For each of 10 films with (10-10) faces, the table gives density of states near the Fermi level and work function. The values come from calculations with LDA, carried out in VASP. The crystal structures were relaxed beforehand with PBE.

| crystal | crystal structure | film | DOS within 0.2 eV of the Fermi level (states/eV per atom) | work function (eV) |
|---|---|---|---|---|
| NiAs(10-10) | NiAs type | 6.3 Å | 0.9 | 5.20 |
| CuSe(10-10) | NiAs type | 10.1 Å | 0.8 | 5.70 |
| Nb2C(10-10) | CdI2 type | 10.9 Å | 0.7 | 3.53 |
| GaSn(10-10) | NiAs type | 3.8 Å | 0.7 | 4.37 |
| PtPb(10-10) | NiAs type | 15.2 Å | 0.6 | 4.33 |
| NbN(10-10) | – | 8 Å, Nb at the surface | 0.5 | 3.84 |
| ZrN(10-10) | – | 8 Å, Zr at the surface | 0.4 | 3.60 |
| NaHg2(10-10) | P6/mmm | 9.0 Å | 0.4 | 4.10 |
| GaSe(10-10) | NiAs type | 16.3 Å | 0.3 | 5.15 |
| TaN(10-10) | NiAs type | 10.1 Å | 0.3 | 4.82 |

In this set, the density of states near the Fermi level shows no clear dependence on the work function. Nb2C(10-10) has the smallest work function in the table, at 3.53 eV. The largest work function, 5.70 eV, is found for CuSe(10-10). For NiAs(10-10) and GaSe(10-10), the work function is 5.20 eV and 5.15 eV respectively, nearly the same, whereas the density of states near the Fermi level is 0.9 states/eV per atom and 0.3 states/eV per atom.